## Crystals that contain chlorine, band gaps

Table of band gaps, calculated with HSE06@PBE in GPAW 26.7.0, covering 17 crystals that contain chlorine. All crystal structures had first been relaxed with LDA. Mean atomic masses were taken from the formulae and are not outputs of the runs.

| crystal | band gap (eV) | mean atomic mass (u) |
|---|---|---|
| Sr4ICl7 (Pm) | 5.4 | 60.5 |
| Na3ICl2 (P-6m2) | 3.5 | 44.5 |
| Pb4ICl7 (Pm) | 3.9 | 100.3 |
| Ba2PCl (R-3m) | 1.7 | 85.3 |
| BaClF (P4/nmm) | 6.8 | 63.9 |
| CaClF (P4/nmm) | 7.3 | 31.5 |
| Li2PCl5 (I4/m) | 1.0 | 27.8 |
| KTlTeCl6 (F-43m) | 3.0 | 64.9 |
| KCl (CsCl type) | 6.9 | 37.3 |
| Na2BrCl (R-3m) | 5.7 | 40.3 |
| K3ICl2 (P-6m2) | 4.5 | 52.5 |
| Li5AuCl6 (C2/m) | 4.4 | 37.0 |
| RbLiPb2Cl6 (P4/mmm) | 2.1 | 72.0 |
| LuClO (P4/nmm) | 6.7 | 75.5 |
| PbClF (P4/nmm) | 4.3 | 87.2 |
| BaClF (half-Heusler) | 8.0 | 63.9 |
| SrClF (P4/nmm) | 7.3 | 47.4 |

BaClF (half-Heusler) has the largest band gap, at 8.0 eV. Li2PCl5 has the smallest, at 1.0 eV. The mean atomic mass does not follow the band gap in any obvious way across these crystals. Mean band gap: 2.5 eV for the 3 crystals that contain lithium, 5.4 eV for the rest.